The table below lists the mean nearest-neighbour distance, density of states near the Fermi level and net spin moment per atom of 10 films with (001) faces, all calculated with PBE in Quantum ESPRESSO.

| crystal | crystal structure | film | mean nearest-neighbour distance (Å) | DOS within 0.2 eV of the Fermi level (states/eV per atom) | net moment per atom (μB) |
|---|---|---|---|---|---|
| Co3Se4(001) | C2/m | 16.1 Å | 2.33 | 0.811 | 0.1 |
| Ba2RuO4(001) | I4/mmm | 6.8 Å | 2.25 | 0.494 | 0.3 |
| Ni3Pt(001) | C2/c | 3.7 Å | 2.44 | 1.682 | 0.7 |
| Cr3S4(001) | C2/m | 10.8 Å | 2.27 | 0.474 | 1.1 |
| MnSi(001) | P2_13 | 4.5 Å | 2.36 | 0.634 | 1.1 |
| Cr3Se4(001) | C2/m | 11.4 Å | 2.46 | 0.404 | 1.4 |
| Co5Ru(001) | P2/m | 18.6 Å | 2.48 | 1.173 | 1.5 |
| Co(001) | fcc | 3.5 Å | 2.37 | 1.205 | 1.8 |
| MnS(001) | rock salt | 15.3 Å | 2.52 | 0.507 | 2.3 |
| Fe(001) | fcc | 8.7 Å | 2.46 | 1.008 | 2.6 |

The mean nearest-neighbour distance ranges from 2.25 Å for Ba2RuO4(001) up to 2.52 Å for MnS(001). As a rule, crystals with a larger mean nearest-neighbour distance also have a larger net spin moment per atom, though there are exceptions. Compare Cr3Se4(001) with Co(001). Although Cr3Se4(001) has the larger mean nearest-neighbour distance of the two (2.46 Å and 2.37 Å), its net spin moment per atom of 1.4 μB is smaller than the 1.8 μB of Co(001).